The table below lists volume per atom, formation energy, density and density of states near the Fermi level for 7 crystals of space group R32 that contain germanium. All values were calculated with PBE in VASP 6.6.1.

| crystal | volume per atom (Å³) | formation energy (eV/atom) | density (g/cm³) | DOS within 0.2 eV of the Fermi level (states/eV per atom) |
|---|---|---|---|---|
| Ba3Al3SiGe2 | 28.36 | −0.457 | 4.335 | 0.56 |
| Ba3SiGe2Sn3 | 32.38 | −0.450 | 5.364 | 0.48 |
| Ba3Cd3SiGe2 | 31.13 | −0.425 | 5.467 | 0.34 |
| Ba3Cu3SiGe2 | 26.11 | −0.340 | 5.482 | 0.69 |
| Mg5Ge | 21.49 | −0.021 | 2.500 | 0.46 |
| Zn5Ge | 17.13 | 0.098 | 6.455 | 0.22 |
| Ge5Sn | 20.78 | 0.308 | 6.416 | 0.50 |

The volume per atom of Ba3SiGe2Sn3 is the largest in the set (32.38 Å³). The volume per atom of Zn5Ge is the smallest (17.13 Å³). In most cases, a larger volume per atom goes with a lower formation energy. Compare Ba3SiGe2Sn3 and Ba3Al3SiGe2. Volume per atom: 32.38 Å³ and 28.36 Å³. Formation energy: −0.450 eV/atom and −0.457 eV/atom. So Ba3SiGe2Sn3 has the larger volume per atom but the higher formation energy. Mean volume per atom: 29.50 Å³ for the 4 crystals that contain silicon, 19.80 Å³ for the rest.